### Density, Debye temperature and longitudinal speed of sound for a set of crystals that contain strontium

Here you find 8 crystals that contain strontium. For each of them, the density, Debye temperature and longitudinal speed of sound were calculated with PET-OMAD-S in UPET, and the table shows the results.

\begin{tabular}{lrrr}
\hline
crystal & density (g/cm³) & elastic Debye temperature (K) & longitudinal speed of sound (km/s) \\
\hline
SrRh2 (cubic Laves) & 8.8 & 282.4 & 4.57 \\
Ba2SrHg3 (P-3m1) & 8.1 & 140.0 & 2.42 \\
Sr2CuO3 (Immm) & 5.6 & 437.4 & 5.66 \\
SrSe (rock salt) & 4.6 & 255.2 & 4.05 \\
Sr2Sn (Pnma) & 4.5 & 182.7 & 3.16 \\
Sr2Ge (Pnma) & 4.2 & 229.6 & 3.63 \\
BaSrLi2P2 (Imm2) & 3.6 & 336.3 & 4.78 \\
SrCa3Si8 (C222) & 2.9 & 439.6 & 6.20 \\
\hline
\end{tabular}

The Debye temperature ranges from 140.0 K for Ba2SrHg3 to 439.6 K for SrCa3Si8. Ranked by longitudinal speed of sound or ranked by Debye temperature, the crystals come out in the same order, with no exceptions.